**Table of outward shift of the neighbours, density of states near the Fermi level, maximum shift of a host atom and defect formation energy: point defects in crystals that contain cobalt**

For 14 point defects in crystals that contain cobalt we calculated the outward shift of the neighbours, density of states near the Fermi level, maximum shift of a host atom and defect formation energy with PBEsol in VASP 6.6.1. The values are set out in the following table.

| crystal | crystal structure | defect | mean outward shift of neighbours (Å) | DOS within 0.4 eV of the Fermi level (states/eV per atom) | max. shift of a host atom (Å) | defect formation energy (eV) |
|---|---|---|---|---|---|---|
| CoRuSi2Sb2 | R3m | Ru-on-Sb antisite (next to 1 Co, 3 Ru and 6 Si), cell of 24 atoms | -0.1 | 0.469 | 0.22 | 0.411 |
| CoNiSi4 | Pmmn | Ni vacancy, cell of 23 atoms | -0.1 | 0.242 | 0.13 | 2.563 |
| NbAlCo2 | P4/mmm | Co-on-Nb antisite, cell of 32 atoms | -0.1 | 0.750 | 0.19 | 0.053 |
| Al7Co | P-6m2 | Co-on-Al antisite (site 4 of 4), cell of 32 atoms | -0.1 | 0.500 | 0.17 | -0.027 |
| HfAl8Co4 | I4/mmm | Co-on-Al antisite (next to 6 Al and 4 Co), cell of 26 atoms | -0.1 | 0.722 | 0.20 | 0.455 |
| CoPd | R-3m | Pd vacancy, cell of 31 atoms | -0.1 | 1.229 | 0.07 | 1.998 |
| Cr2CoNiSb2 | R3m | Co-on-Cr antisite (next to 1 Co and 3 Ni), cell of 24 atoms | -0.1 | 0.959 | 0.06 | 0.304 |
| TaNbCo4 | F-43m | Ta vacancy, cell of 23 atoms | -0.1 | 1.399 | 0.31 | 2.603 |
| Co3NiSi4 | R3 | Ni vacancy, cell of 31 atoms | 0.0 | 0.347 | 0.10 | 1.309 |
| CoSi2 | R-3m | Co-on-Si antisite, −2.25% biaxial strain in the (111) plane, cell of 24 atoms | 0.0 | 0.404 | 0.03 | 2.809 |
| CoNiPt | P3m1 | Ni vacancy, cell of 26 atoms | 0.0 | 1.207 | 0.03 | 1.721 |
| Co4SiGe | Pmc2_1 | Ge-on-Co antisite (next to 8 Co, 2 Ge and 3 Si), cell of 24 atoms | 0.0 | 0.894 | 0.31 | 1.520 |
| Y2CoRu3 | R-3m | Ru-on-Co antisite, cell of 24 atoms | 0.0 | 1.154 | 0.04 | 0.017 |
| CeCoSi | P4/nmm | Ce-on-Co antisite, cell of 24 atoms | 0.4 | 2.152 | 0.39 | 2.988 |

Splitting the table, the 4 crystals that contain nickel give a mean maximum shift of a host atom of 0.08 Å and the others 0.19 Å. For this set of crystals, knowing the maximum shift of a host atom gives little guide to the density of states near the Fermi level. Energies are for neutral defects, referenced to the pure elements as the source and sink of atoms.